Here are 11 crystals of space group F222 that contain germanium with their density of states near the Fermi level, lattice parameter a and lattice parameter b. The values come from PBE calculations run in VASP 6.6.1.

\begin{tabular}{lrrr}
\hline
crystal & DOS within 0.2 eV of the Fermi level (states/eV per atom) & a (Å) & b (Å) \\
\hline
HfNbGe4 & 0.32 & 5.17 & 8.84 \\
ZrTiSi2Ge2 & 0.37 & 5.08 & 8.68 \\
NbMoSi2Ge2 & 0.47 & 4.82 & 8.63 \\
TiVGe4 & 0.46 & 4.98 & 8.55 \\
TiMoSi2Ge2 & 0.47 & 4.83 & 8.53 \\
ZrNiSi2Ge2 & 0.59 & 5.06 & 8.21 \\
NbNiSi2Ge2 & 0.66 & 4.72 & 8.20 \\
HfNiSi2Ge2 & 0.57 & 5.03 & 8.17 \\
TaNiSi2Ge2 & 0.61 & 4.71 & 8.16 \\
TiNiSi2Ge2 & 0.61 & 4.87 & 8.12 \\
VNiSi2Ge2 & 0.81 & 4.57 & 7.99 \\
\hline
\end{tabular}

HfNbGe4 has the largest lattice parameter b in the table at 8.84 Å, and VNiSi2Ge2 the smallest at 7.99 Å. Lattice parameter b and density of states near the Fermi level tend to move in opposite directions here. The crystals with a larger lattice parameter b mostly show a lower density of states near the Fermi level. NbNiSi2Ge2 and TaNiSi2Ge2 go against this. NbNiSi2Ge2 has the larger lattice parameter b of the two (8.20 Å against 8.16 Å), yet its density of states near the Fermi level is higher: 0.66 states/eV per atom against 0.61 states/eV per atom. The series TiNiSi2Ge2 8.12 Å, ZrNiSi2Ge2 8.21 Å, HfNiSi2Ge2 8.17 Å swaps one element for the next one down the group, but the lattice parameter b follows no steady trend. The 6 crystals that contain nickel have a mean lattice parameter b of 8.14 Å, the others one of 8.65 Å.